We calculated the density and Poisson's ratio of 15 crystals of space group P-3m1 with PET-MAD-S 1.6 in UPET, and the table collects the results.

<table>
<tr><th>crystal</th><th>density (g/cm³)</th><th>Poisson's ratio</th></tr>
<tr><td>Hf2MoN3</td><td>12.297</td><td>0.33</td></tr>
<tr><td>MgPb2Se3</td><td>7.074</td><td>0.29</td></tr>
<tr><td>SiSn5</td><td>5.256</td><td>0.29</td></tr>
<tr><td>Ti3WN4</td><td>8.068</td><td>0.24</td></tr>
<tr><td>CuAuGe2</td><td>9.731</td><td>0.36</td></tr>
<tr><td>MgAl2AgAu2</td><td>9.514</td><td>0.35</td></tr>
<tr><td>AlIn2F9</td><td>3.824</td><td>0.32</td></tr>
<tr><td>TaNb2C3</td><td>9.893</td><td>0.27</td></tr>
<tr><td>YGa2N3</td><td>6.773</td><td>0.30</td></tr>
<tr><td>Ge2PbSe3</td><td>6.584</td><td>0.26</td></tr>
<tr><td>KAgBr2</td><td>4.340</td><td>0.35</td></tr>
<tr><td>Ti4AlInN2</td><td>5.441</td><td>0.20</td></tr>
<tr><td>CaLa3Sn2</td><td>6.102</td><td>0.31</td></tr>
<tr><td>CaCd2As2</td><td>5.689</td><td>0.26</td></tr>
<tr><td>P3Se2S</td><td>4.349</td><td>0.38</td></tr>
</table>

The highest Poisson's ratio belongs to P3Se2S, at 0.38. The lowest belongs to Ti4AlInN2, at 0.20. Knowing the Poisson's ratio of a crystal in this table says little about its density. Averaged over the 4 crystals that contain nitrogen, the Poisson's ratio is 0.27. For the remaining crystals the mean is 0.31.